Minimum direct gaps in crystals of three elements

For 13 crystals of three elements, the minimum direct gaps given below were obtained from r2SCAN calculations performed in VASP 6.6.1. Before these calculations, all structures were relaxed with PBEsol. The mean atomic mass requires no calculation, since it is fixed by the chemical formula.

| crystal | structure | minimum direct gap (eV) | mean atomic mass (u) |
|---|---|---|---|
| Ga2InAs3 | P3m1 | 0.28 | 79.8 |
| Ga5SbP4 | I-4m2 | 1.04 | 59.4 |
| LuAsO4 | I4_1/amd | 4.37 | 52.3 |
| MgCdS2 | P3m1 | 2.54 | 50.2 |
| LaScO3 | cubic perovskite | 3.27 | 46.4 |
| InPS4 | I-4 | 2.93 | 45.7 |
| KIO4 | I4_1/a | 2.62 | 38.3 |
| In2Si2O7 | C2/m | 3.57 | 36.2 |
| HfSi5C6 | P3m1 | 1.60 | 32.6 |
| MgGa2O4 | Imma | 3.40 | 32.5 |
| ZrTi3O8 | P2/m | 2.38 | 30.2 |
| Li2FeO3 | Cmc2_1 | 0.83 | 19.6 |
| SiCO4 | C222_1 | 7.26 | 17.3 |

Sorting the crystals by mean atomic mass does not produce any clear ordering in minimum direct gap. The smallest minimum direct gap in the table is that of Ga2InAs3 (0.28 eV), and the largest minimum direct gap is that of SiCO4 (7.26 eV).